The table lists the density of states near the Fermi level and work function of 8 films with (101) faces, calculated with PW91 in VASP 6.6.1. Atomic positions and cell parameters were taken from earlier relaxations with PBE.

| crystal | crystal structure | film | DOS within 0.2 eV of the Fermi level (states/eV per atom) | work function (eV) |
|---|---|---|---|---|
| MoN(101) | – | 8 Å, Mo at the surface | 0.681 | 4.4 |
| Ba2YCu3O6(101) | P4/mmm | 3.7 Å | 1.038 | 4.1 |
| In2Ag(101) | I4/mcm | 6.7 Å | 0.509 | 4.0 |
| AgAu(101) | P4/mmm | 14.4 Å | 0.299 | 4.9 |
| SiGePb4(101) | P4/mmm | 16.6 Å | 0.487 | 3.7 |
| CoNiSi4(101) | P4/mmm | 9.3 Å | 0.231 | 5.1 |
| Ta2Si(101) | I4/mcm | 9.8 Å | 0.853 | 4.0 |
| CuO(101) | P4_2/mmc | 5.1 Å | 0.706 | 5.7 |

Ba2YCu3O6(101) has the highest density of states near the Fermi level of all entries, 1.038 states/eV per atom, while CoNiSi4(101) has the lowest density of states near the Fermi level, 0.231 states/eV per atom. No clear relation between the density of states near the Fermi level and the work function is apparent in this table.